Crystals of space group I-42d: melting point and entropy at 298 K

For 13 crystals of space group I-42d I calculated the melting point and entropy at 298 K with PBEsol, using VASP 6.6.1, and collected the results below. Melting was simulated with a machine-learned potential, and the result corrected to PBEsol.

```
crystal  melting point (K)  entropy at 298 K (J/(K·mol of atoms))
GaAgTe2                789                                  44.34
GaCuTe2                857                                  40.27
CdGeAs2                692                                  37.60
ZnSnAs2                758                                  36.85
GaCuSe2               1093                                  36.21
CdSiAs2                890                                  33.92
ZnGeAs2                862                                  33.92
CuInS2                1132                                  33.13
CdGeP2                 800                                  30.43
ZnSiAs2               1049                                  30.37
GaCuS2                1324                                  29.38
ZnGeP2                1032                                  26.89
AlCuS2                1302                                  26.75
```

Entropy at 298 K and melting point tend to move in opposite directions here. The crystals with a higher entropy at 298 K mostly show a lower melting point. Compare GaCuSe2 and CdGeP2: GaCuSe2 has an entropy at 298 K of 36.21 J/(K·mol of atoms) and CdGeP2 one of 30.43 J/(K·mol of atoms), so GaCuSe2 has the higher entropy at 298 K. Its melting point is higher, though: 1093 K for GaCuSe2, 800 K for CdGeP2. With only one element changing down its group, the entropy at 298 K goes up step by step: ZnSiAs2 30.37 J/(K·mol of atoms), ZnGeAs2 33.92 J/(K·mol of atoms), ZnSnAs2 36.85 J/(K·mol of atoms). GaAgTe2 has the highest entropy at 298 K in the table at 44.34 J/(K·mol of atoms), and AlCuS2 the lowest at 26.75 J/(K·mol of atoms).